### Table of maximum shift of a host atom and outward shift of the neighbours: scandium vacancies in crystals that contain nitrogen

The following table holds 9 scandium vacancies in crystals that contain nitrogen together with their maximum shift of a host atom and outward shift of the neighbours, all calculated by me with SevenNet-0 in SevenNet.

```
crystal        crystal structure                                      defect  max. shift of a host atom (Å)  mean outward shift of neighbours (Å)
ScInCo6N2                 P4/mmm                Sc vacancy, cell of 39 atoms                           0.15                                 0.011
Sc3Al2N5                    C2/m  Sc vacancy (site 2 of 2), cell of 29 atoms                           0.25                                 0.124
ScN                    rock salt                Sc vacancy, cell of 31 atoms                           0.13                                 0.127
Sc8Al2GaInN12                P-1  Sc vacancy (site 1 of 4), cell of 23 atoms                           0.14                                 0.130
Sc5N4                       R-3m  Sc vacancy (site 3 of 3), cell of 35 atoms                           0.17                                 0.148
Sc3AlIn3N7                    Cm  Sc vacancy (site 2 of 3), cell of 27 atoms                           0.18                                 0.149
YSc4In2N7                     Cm  Sc vacancy (site 4 of 4), cell of 27 atoms                           0.22                                 0.180
YScInN3                     Imm2                Sc vacancy, cell of 29 atoms                           0.28                                 0.216
ScGaIn2N4                   P3m1                Sc vacancy, cell of 31 atoms                           0.32                                 0.226
```

In most cases, the crystal with the larger outward shift of the neighbours also has the larger maximum shift of a host atom. The tendency does not hold for the Sc vacancy in Sc5N4 and the Sc vacancy in Sc3Al2N5: although the outward shift of the neighbours of the Sc vacancy in Sc5N4 (0.148 Å) is larger than that of the Sc vacancy in Sc3Al2N5 (0.124 Å), the maximum shift of a host atom of the Sc vacancy in Sc5N4 (0.17 Å) is smaller than that of the Sc vacancy in Sc3Al2N5 (0.25 Å). I find the largest maximum shift of a host atom for the Sc vacancy in ScGaIn2N4 (0.32 Å) and the smallest for the Sc vacancy in ScN (0.13 Å).